Shear modulus, formation energy, density and bulk modulus for a set of crystals that contain iron

Using SevenNet 0.13.0 with SevenNet-l3i5, we calculated the shear modulus, formation energy, density and bulk modulus of 18 crystals that contain iron. The results are tabulated here.

```
crystal,structure,shear modulus (GPa),formation energy (eV/atom),density (g/cm³),bulk modulus (GPa)
RbSrFe4As4,C2/m,25,-0.4201,6.0,61
Fe2Sn3Pb,Fmm2,19,0.1185,9.3,74
Sc2TaNbFe2Ru2,P4mm,41,-0.3559,9.1,142
VFeNi3Pd3,P-4m2,61,-0.0975,9.7,159
Mn3Fe2RuAs3,Amm2,60,-0.2545,8.2,169
NbFeSb,half-Heusler,64,-0.3436,8.4,173
V6FeAu,Pm-3,51,-0.0841,8.6,176
Cr3Fe3Ge2,Amm2,40,-0.0671,8.1,185
Mn4FeNiB4,C2/m,81,-0.3518,7.0,190
HfFe2W,P4/mmm,42,-0.0729,13.5,191
TaNb5Fe7,R3m,64,-0.1822,9.3,192
MnFeCoPt,Pmmm,74,-0.1559,12.1,193
FeNi2Pt,Pmmm,61,-0.1027,12.4,196
Fe2CoNi2,P4/m,75,-0.0911,8.6,196
FePd2Pt,Fmmm,50,-0.0993,13.2,202
Fe5Ni3B4,Pm,93,-0.2882,7.7,202
Fe3OsB8,Amm2,99,-0.2296,7.6,244
Fe2WB3,C2/m,113,-0.3529,10.2,286
```

Crystals with a higher bulk modulus tend to have a higher shear modulus as well. An exception is FePd2Pt, whose bulk modulus of 202 GPa exceeds that of Mn4FeNiB4 (190 GPa), yet whose shear modulus (50 GPa) is lower than that of Mn4FeNiB4 (81 GPa). Crystals that contain boron (4 in total) have a mean bulk modulus of 230 GPa, against 165 GPa for the others.